We calculated the band gap on the k-point mesh and formation energy of 16 crystals that contain oxygen with PBE+U in VASP. The table gives the values. Zero stands for any gap under 0.1 eV.

| crystal | structure | gap on the k-point mesh (eV) | formation energy (eV/atom) |
|---|---|---|---|
| Eu4I6O | P6_3mc | 2.7 | −2.154 |
| MgTi2MnO6 | R3 | 2.5 | −3.165 |
| CrAgSi2O6 | C2/c | 2.0 | −2.540 |
| Cr2WO6 | P4_2/mnm | 1.6 | −2.314 |
| ScMnWO6 | C2/c | 1.6 | −2.617 |
| RbMnMo2O8 | C2/m | 1.5 | −2.126 |
| Zn4GaFeO7 | P6_3/mmc | 1.3 | −1.834 |
| NaCa3V4O12 | R-3 | 1.2 | −2.774 |
| Ca6Cr5O15 | P1 | 1.2 | −2.701 |
| Tm2Mn2O7 | Fd-3m | 1.1 | −2.934 |
| BaCrOF4 | Fdd2 | 1.1 | −3.194 |
| Mg3VRhO6 | R-3c | 1.0 | −2.236 |
| Nb2V2Zn2O9 | P-3c1 | 0.8 | −2.479 |
| BaCr3NiO8 | R-3m | 0.6 | −2.107 |
| Ba2VIrO6 | Fm-3m | 0.4 | −2.429 |
| Sr7MnIr2O12 | R32 | 0.0 | −2.555 |

Within this set, knowing the formation energy of a crystal said little about its band gap on the k-point mesh. With a formation energy of −2.154 eV/atom for Eu4I6O and −2.126 eV/atom for RbMnMo2O8, the two crystals were close in formation energy, yet their band gap on the k-point mesh came out clearly apart, at 2.7 eV and 1.5 eV. In this set, the formation energy was highest for Zn4GaFeO7, with −1.834 eV/atom, and lowest for BaCrOF4, with −3.194 eV/atom.